The table lists 10 crystals that contain nickel with their density of states near the Fermi level, degree of spin polarisation near the Fermi level and maximum atomic spin moment. All values were calculated with revTPSS in VASP. We did not relax the structures again. They had been relaxed with PBEsol before.

```
crystal    structure  DOS within 0.2 eV of the Fermi level (states/eV per atom)  degree of spin polarisation (%)  max. spin moment of an atom (μB)
MnNiRhGe       F-43m                                                        0.8                             34.7                             3.498
Fe2NiPd       P4/mmm                                                        0.6                             49.4                             2.787
MnNi6Pt       P4/mmm                                                        1.3                             47.0                             3.254
LaNi5         P6/mmm                                                        0.9                             39.2                             0.368
Ni2PCl          P3m1                                                        0.9                             59.2                             0.646
Fe2Ni3Pt3       P4mm                                                        0.8                             52.5                             3.098
NiAgRh6        P-6m2                                                        1.5                             37.5                             0.979
InCo2Ni         Cmmm                                                        1.3                             71.6                             1.281
Co2Ni3Pd        P3m1                                                        1.2                             71.9                             1.815
MnFeCoNi        Pmmm                                                        1.2                             30.1                             1.845
```

The degree of spin polarisation near the Fermi level is highest for Co2Ni3Pd (71.9 %) and lowest for MnFeCoNi (30.1 %). For these crystals, the degree of spin polarisation near the Fermi level and the maximum atomic spin moment do not seem to be related. Group the crystals that contain manganese. There are 3 of them, with a mean degree of spin polarisation near the Fermi level of 37.3 %. The others average 54.5 %.